# Band gap, electron affinity and surface energy of films that contain selenium

Here are 9 films that contain selenium with their band gap, electron affinity and surface energy. The values come from PBEsol calculations run in VASP.

\begin{tabular}{lrrrrr}
\hline
crystal & crystal structure & film & band gap (eV) & electron affinity (eV) & surface energy (J/m²) \\
\hline
KNaSe(110) & half-Heusler & 10.3 Å & 1.908 & 1.9 & 0.2 \\
ZnCdSe2(010) & Cm & 4.1 Å & 2.391 & 3.6 & 0.3 \\
GaAgSe2(110) & I-42d & 4.2 Å & 2.222 & 3.8 & 0.3 \\
BaSeS3(100) & P2\_1/m & 16.3 Å & 1.086 & 3.7 & 0.3 \\
TeSe5(100) & C2 & 21.0 Å & 0.453 & 5.0 & 0.4 \\
BiSb3Te5Se(010) & Cm & 8.5 Å & 0.749 & 4.1 & 0.4 \\
Zn3SeS2(100) & Imm2 & 9.6 Å & 2.183 & 3.7 & 0.5 \\
Zn2SeS(10-10) & P6\_3mc & 13.4 Å & 1.532 & 4.0 & 0.5 \\
In2CuAgTe2Se2(100) & C2 & 12.2 Å & 0.643 & 4.3 & 0.5 \\
\hline
\end{tabular}

Band gap and electron affinity tend to move in opposite directions here. The crystals with a larger band gap mostly show a smaller electron affinity. GaAgSe2(110) and KNaSe(110) go against this. GaAgSe2(110) has the larger band gap of the two (2.222 eV against 1.908 eV), yet its electron affinity is larger: 3.8 eV against 1.9 eV. Mean electron affinity: 4.5 eV for the 3 crystals that contain tellurium, 3.5 eV for all others.